The table lists the volume per atom and formation energy of 11 crystals that contain manganese, calculated with PET-OMat-S in UPET 0.3.1.

```
crystal     structure  volume per atom (Å³)  formation energy (eV/atom)
MnAl2RePb2      P-4m2                  19.9                        0.21
MnMo             Cmmm                  13.6                        0.10
Mn2Fe5Co         Amm2                  11.3                        0.05
MnFeNi2          Pmmm                  11.7                       -0.03
Mn5Ge3       P6_3/mcm                  13.7                       -0.13
MnCdTe2        P4/mmm                  26.9                       -0.15
YbMn2Sb2        P-3m1                  23.7                       -0.21
Ti3NbMn4         C2/m                  13.6                       -0.26
MnPd2Sb         Pm-3m                  17.2                       -0.28
MnCrAsP          P3m1                  14.4                       -0.32
TiMnB            Fmmm                  10.3                       -0.46
```

The volume per atom ranges from 10.3 Å³ for TiMnB to 26.9 Å³ for MnCdTe2. No clear relation between the volume per atom and the formation energy is apparent in the table.